The table lists the mean nearest-neighbour distance and formation energy of 10 crystals that contain lanthanum, calculated with PBE in SIESTA.

```
crystal	mean nearest-neighbour distance (Å)	formation energy (eV/atom)
Sr3Ca4La (Im-3m)	3.84	0.025
CsLaBi (I4/mmm)	3.64	-0.640
LaPb2PS6 (C2/m)	2.47	-0.705
La2Y2Bi3Sb (Pmm2)	3.18	-1.037
KLaIrO4 (I4mm)	2.14	-1.875
La3ZnO4 (P-43m)	2.41	-2.487
LaAlO3 (P6_3/mmc)	1.99	-3.187
LaYTa2O8 (P2)	2.00	-3.313
La2LuYO6 (P3m1)	2.35	-3.480
La2YScO6 (Pm)	2.17	-3.507
```

The mean nearest-neighbour distance and the formation energy tend to rise together: where the mean nearest-neighbour distance is larger, the formation energy is usually higher. La2YScO6 and LaAlO3 break the pattern. La2YScO6 has the larger mean nearest-neighbour distance, 2.17 Å to 1.99 Å, but its formation energy is lower, -3.507 eV/atom to -3.187 eV/atom. The mean nearest-neighbour distance hardly separates KLaIrO4 (2.14 Å) from La2YScO6 (2.17 Å). The formation energy does, at -1.875 eV/atom against -3.507 eV/atom. The mean nearest-neighbour distance is largest for Sr3Ca4La and smallest for LaAlO3, with values of 3.84 Å and 1.99 Å.